The rows hold 15 crystals of four elements. Their net spin moments per atom are calculated values, obtained with LDA+U in GPAW. The structures were relaxed beforehand with r2SCAN. Mean atomic masses follow from the formulas. They are not results of the calculations.

| crystal | structure | net moment per atom (μB) | mean atomic mass (u) |
|---|---|---|---|
| Ba3Ta2NiO9 | P-3m1 | 0.133 | 65 |
| AlRuBi2O6 | R-3 | 0.099 | 64 |
| ScFeBi2O6 | R-3 | 0.500 | 61 |
| AlFeBi2O6 | R3 | 0.500 | 60 |
| Hf2FeNiO6 | R3 | 0.600 | 57 |
| Hf2NbVO8 | Cmm2 | 0.167 | 52 |
| Ba2MnCoO6 | P-3m1 | 0.396 | 48 |
| Sr2NiMoO6 | I4/m | 0.200 | 43 |
| Sr2NiSeO6 | I4/m | 0.200 | 41 |
| Ti2TaVO8 | Cm | 0.167 | 38 |
| Li3Fe3PtO8 | R-3m | 1.000 | 34 |
| Mn2FeNiO6 | R3 | 1.202 | 32 |
| MgFe4NiO8 | R3m | 1.571 | 31 |
| Ti2FeNiO6 | R3 | 0.600 | 31 |
| Li3Fe3NiO8 | R-3m | 1.000 | 25 |

Net spin moment per atom and mean atomic mass run in opposite directions, as a rule. A larger net spin moment per atom mostly comes with a lower mean atomic mass. Compare ScFeBi2O6 with Ti2TaVO8. The net spin moment per atom is 0.500 μB for ScFeBi2O6 and 0.167 μB for Ti2TaVO8. The mean atomic mass is 61 u and 38 u. So ScFeBi2O6 has the larger net spin moment per atom and yet the higher mean atomic mass. Split the table. The 8 crystals that contain iron average 0.872 μB in net spin moment per atom, the remaining ones 0.195 μB.